# Calculated heat capacity at 300 K and shear modulus of crystals that contain lanthanum

Calculations with PBEsol in VASP supplied the heat capacity at 300 K and shear modulus shown below for 17 crystals that contain lanthanum.

```
crystal	structure	isobaric heat capacity at 300 K (J/(K·mol of atoms))	shear modulus (GPa)
LaB6	Pm-3m	13.8	134.1
LaLuV2O8	I-4m2	18.9	43.3
LaYNb2O8	C2	19.5	61.3
NaLaO2	R-3m	22.8	35.5
LaScP2	P4/mmm	23.8	51.0
LaP	rock salt	23.9	46.3
La3YS4	Pm-3m	23.9	44.5
La4AsP3	Pm-3m	24.0	44.9
La2AsP	P4/mmm	24.1	43.9
CsK2La3S6	C2/m	24.2	22.2
La4As3P	Pm-3m	24.3	42.9
LaCu5	P6/mmm	24.9	35.1
LaPt2	cubic Laves	25.2	72.5
LaPb3S4	Pm-3m	25.2	16.9
LaTl	CsCl type	25.7	16.1
LaCd	CsCl type	25.7	18.6
CaLa3	Cu3Au type	25.8	15.0
```

A higher shear modulus generally goes with a lower heat capacity at 300 K in this table, with some exceptions. The tendency does not hold for LaPt2 and NaLaO2. With a shear modulus of 72.5 GPa, LaPt2 exceeds NaLaO2 (35.5 GPa), while its heat capacity at 300 K of 25.2 J/(K·mol of atoms) is higher than the 22.8 J/(K·mol of atoms) of NaLaO2. LaLuV2O8 and La4As3P have almost the same shear modulus (43.3 GPa and 42.9 GPa), but their heat capacities at 300 K differ clearly: 18.9 J/(K·mol of atoms) against 24.3 J/(K·mol of atoms).